Table of band gaps for crystals of space group C2/m that contain oxygen

The table lists 8 crystals of space group C2/m that contain oxygen together with their band gaps, as calculated with LDA (VWN) in FLEUR. All geometries come from an earlier relaxation with PBE. The mean atomic mass is not a calculated result. It follows directly from the formula.

| crystal | mean atomic mass (u) | band gap (eV) |
|---|---|---|
| InCu7O4 | 52 | 0.525 |
| FeRuBi2O6 | 67 | 0.000 |
| ZrRuPb2O6 | 70 | 0.000 |
| SiSn3O8 | 43 | 0.916 |
| GeSn3O8 | 46 | 0.485 |
| Sr2ZrRuO6 | 46 | 0.000 |
| ZnCd3O4 | 58 | 0.000 |
| Li3Al2GaO6 | 20 | 4.887 |

Where the mean atomic mass is higher, the band gap is usually smaller. The trend does not hold for InCu7O4 compared with Sr2ZrRuO6. With 52 u against 46 u, InCu7O4 has the higher mean atomic mass, but its band gap of 0.525 eV is larger than that of Sr2ZrRuO6, which is 0.000 eV.